Results for point defects in crystals that contain gallium: change in volume per atom and distance to the site's neighbours

The following table gives the change in volume per atom and distance to the site's neighbours of 13 point defects in crystals that contain gallium, as calculated in MACE with MACE-MPA-0.

```
crystal      crystal structure                                           defect  change in volume (%)  mean distance to neighbours (Å)
GaP                      I-4m2  25% Sn, +2.4% biaxial strain in the (001) plane                 4.195                             2.56
GaB4P2N3                   R3m                       Pb-doped, cell of 40 atoms                 3.122                             2.14
GaInSb2                   P3m1                                         12.5% Te                 1.194                             2.87
Ga3InN4                   P3m1                                          6.25% O                 1.024                             2.09
GaAlAs2                    R3m                       Sn-doped, cell of 28 atoms                 0.858                             2.64
GaCuO2                P6_3/mmc                       Mn-doped, cell of 32 atoms                 0.709                             1.93
Ga2In3As2P3                R3m                                         16.7% Si                 0.510                             2.60
Al2GaInSe6                  Cm                                         16.7% Ge                 0.431                             2.46
AlGaAsN                   P3m1                                            25% S                 0.116                             2.40
Ga2AsP                     R3m                       Si-doped, cell of 32 atoms                -0.115                             2.38
Li2Ga                     Cmcm                       Ge-doped, cell of 36 atoms                -0.405                             2.88
Ga7Sb6As                   R3m                                         5.56% Se                -0.558                             2.63
GaInAsP                   P3m1                                           25% Hg                -0.577                             2.55
```

In this table, the distance to the site's neighbours and the change in volume per atom show no clear relation to each other. At the upper end of the distance to the site's neighbours values is Ge-doped Li2Ga, with 2.88 Å. At the lower end is Mn-doped GaCuO2, with 1.93 Å. The 3 crystals that contain nitrogen have a mean distance to the site's neighbours of 2.21 Å. For the others, the mean is 2.55 Å.